**Calculated gap between filled and empty levels and distance to the site's neighbours of aluminium-doped crystals that contain nitrogen**

The table below lists the gap between filled and empty levels and distance to the site's neighbours of 8 aluminium-doped crystals that contain nitrogen. I calculate all values with PBE in Quantum ESPRESSO.

```
crystal	crystal structure	defect	gap between filled and empty levels (eV)	mean distance to neighbours (Å)
Ge3N4	P6_3/m	Al-doped, cell of 28 atoms	0.00	1.8645
Y2Si3N4O3	P-42_1m	Al-doped, cell of 48 atoms	0.00	1.8682
ZnSiN2	R3m	Al-doped, −1.6% biaxial strain in the (0001) plane, cell of 28 atoms	0.00	1.7982
NaYZnN2	I4mm	Al-doped, cell of 25 atoms	0.00	1.7795
ScN	rock salt	Al-doped, cell of 32 atoms	0.08	2.1891
Sc2InN3	P-3m1	Al-doped, cell of 36 atoms	0.53	2.1596
ScInN2	P4/mmm	Al-doped, cell of 32 atoms	0.55	2.2087
Ga2InN3	P3m1	Al-doped, cell of 36 atoms	0.64	1.8983
```

I see a tendency for the distance to the site's neighbours to be larger in crystals whose gap between filled and empty levels is larger. Against this tendency, Al-doped Ga2InN3 has a larger gap between filled and empty levels than Al-doped ScN (0.64 eV against 0.08 eV) and yet a smaller distance to the site's neighbours (1.8983 Å against 2.1891 Å). Of the crystals in the table, 3 contain indium. Their mean gap between filled and empty levels is 0.57 eV, against 0.02 eV for the others.